### A comparison of Young's modulus and Poisson's ratio in crystals that contain selenium

Listed below are the Young's modulus and Poisson's ratio of 14 crystals that contain selenium, as obtained from calculations at the PET-OMat-S+D3(BJ) level with UPET. The column for mean atomic mass is derived from the chemical formulae rather than from the calculations.

| crystal | Young's modulus (GPa) | Poisson's ratio | mean atomic mass (u) |
|---|---|---|---|
| FeSeS (P2/m) | 268.08 | 0.2001 | 55.6 |
| Ca2Mg4Se3S3 (P2/m) | 112.01 | 0.2181 | 42.5 |
| Ga2TeSe2 (P1) | 52.31 | 0.2301 | 85.0 |
| W4TeSe7 (Cm) | 86.59 | 0.2328 | 118.0 |
| MoTeSe (Pnma) | 79.69 | 0.2542 | 100.8 |
| Sn5Se7S3 (Cm) | 47.50 | 0.2750 | 82.8 |
| Bi2TeSeS (R3m) | 46.63 | 0.2765 | 131.3 |
| GaInTeSe (Pm) | 36.95 | 0.2796 | 97.8 |
| Hg2SeS (P2_1/m) | 28.14 | 0.2868 | 128.1 |
| Si4Se7S (P3m1) | 62.42 | 0.2883 | 58.1 |
| Zn3TeSe2 (I-4m2) | 63.85 | 0.3137 | 80.3 |
| LaAgSe2 (P2_12_12_1) | 51.16 | 0.3262 | 101.2 |
| Cd2Hg2Te3Se (Cm) | 31.63 | 0.3695 | 136.0 |
| Cd5HgSeS5 (Cm) | 41.94 | 0.3764 | 83.5 |

On the whole, a higher Young's modulus is accompanied by a lower Poisson's ratio. An exception is Zn3TeSe2. Its Young's modulus (63.85 GPa) is higher than that of Sn5Se7S3 (47.50 GPa), yet its Poisson's ratio, 0.3137, is higher than the 0.2750 of Sn5Se7S3. Of the crystals in the table, 3 contain mercury. Their Poisson's ratio averages 0.3442, against 0.2631 for the others.